For 9 crystals of four elements, the table gives the net spin moment per atom, mean nearest-neighbour distance and density of states near the Fermi level as calculated in Quantum ESPRESSO 7.5 at the PBEsol level. Mean atomic masses need no calculation of the kind above. They are read off the chemical formula.

| crystal | mean atomic mass (u) | net moment per atom (μB) | mean nearest-neighbour distance (Å) | DOS within 0.2 eV of the Fermi level (states/eV per atom) |
|---|---|---|---|---|
| Mn3Co3Ni2N2 (P-4m2) | 48.7 | 1.042 | 1.988 | 1.001 |
| In2CuSnO6 (P-6m2) | 50.8 | 0.091 | 2.009 | 0.239 |
| TiCrCN (R3m) | 31.5 | 0.387 | 2.047 | 0.743 |
| SrRu2PbO6 (Imm2) | 59.3 | 0.313 | 2.081 | 0.560 |
| Fe3Co3Pb2C2 (Pmmm) | 78.3 | 0.577 | 2.087 | 1.058 |
| Mn3Ni3AsP2 (P-6) | 53.1 | 0.768 | 2.268 | 0.627 |
| FeCoNiPd (Pmmm) | 70.0 | 1.408 | 2.529 | 0.749 |
| TaAlCoRu (Pmmm) | 92.0 | 0.156 | 2.595 | 0.649 |
| MnFePdPt (Cmmm) | 103.1 | 1.808 | 2.603 | 0.950 |

There is a tendency for the density of states near the Fermi level to be higher when the net spin moment per atom is larger. FeCoNiPd and Fe3Co3Pb2C2 go against this tendency. FeCoNiPd has the larger net spin moment per atom (1.408 μB against 0.577 μB), yet its density of states near the Fermi level is lower: 0.749 states/eV per atom against 1.058 states/eV per atom. Averaged over the 3 crystals that contain iron, the density of states near the Fermi level is 0.919 states/eV per atom. For the rest it is 0.636 states/eV per atom.